### Fermi velocities for a set of crystals that contain titanium

For 9 crystals that contain titanium, the Fermi velocities were calculated with r2SCAN using VASP 6.6.1. The results are given in the table. The mean atomic mass in the table is determined by the composition alone and is not an output of the calculations.

\begin{tabular}{lrr}
\hline
crystal & mean Fermi velocity (×10⁵ m/s) & mean atomic mass (u) \\
\hline
TiTaSi2 (Cmmm) & 4.76 & 71 \\
TiIn (WC type) & 3.80 & 81 \\
TiNbCN (P3m1) & 3.42 & 42 \\
HfTiSi2 (R-3m) & 4.39 & 71 \\
TiNbB2 (Amm2) & 4.66 & 41 \\
TiCo (WC type) & 2.43 & 53 \\
TiTaRu2 (Heusler) & 3.56 & 108 \\
TiIn2 (I4/mmm) & 4.09 & 93 \\
TiPt (R-3m) & 3.31 & 121 \\
\hline
\end{tabular}

With 4.76 ×10⁵ m/s, the Fermi velocity of TiTaSi2 is the highest in the set. With 2.43 ×10⁵ m/s, that of TiCo is the lowest. No clear relation between the mean atomic mass and the Fermi velocity is apparent in this table.